This page collects the bulk modulus, Debye temperature and Young's modulus of 10 crystals of space group P-43m, as calculated with PBEsol in Quantum ESPRESSO 7.5.

\begin{tabular}{lrrr}
\hline
crystal & bulk modulus (GPa) & elastic Debye temperature (K) & Young's modulus (GPa) \\
\hline
MgBe7C4 & 184.5 & 1286 & 349 \\
InB3P4 & 124.9 & 614 & 197 \\
YSc3Pt4Sb4 & 122.1 & 294 & 150 \\
Si7Ge & 90.7 & 566 & 148 \\
Y3ScPt4Sb4 & 114.5 & 280 & 142 \\
GaIn3As4 & 58.3 & 251 & 73 \\
Sn3P4 & 43.4 & 285 & 72 \\
Mg4Ag4Sb3As & 69.2 & 203 & 48 \\
Mg3ZnTe4 & 39.6 & 190 & 37 \\
MgHg3Te4 & 40.2 & 140 & 34 \\
\hline
\end{tabular}

The bulk modulus ranges from 39.6 GPa for Mg3ZnTe4 up to 184.5 GPa for MgBe7C4. There is a general tendency here: where the bulk modulus is higher, the Young's modulus is usually higher as well. Comparing Y3ScPt4Sb4 and Si7Ge shows an exception. The bulk modulus is higher for Y3ScPt4Sb4 (114.5 GPa) than for Si7Ge (90.7 GPa). The Young's modulus, however, is lower for Y3ScPt4Sb4 (142 GPa) than for Si7Ge (148 GPa).

Whether all of these crystals can be made is not something these calculations show. Some of them have only ever been modelled.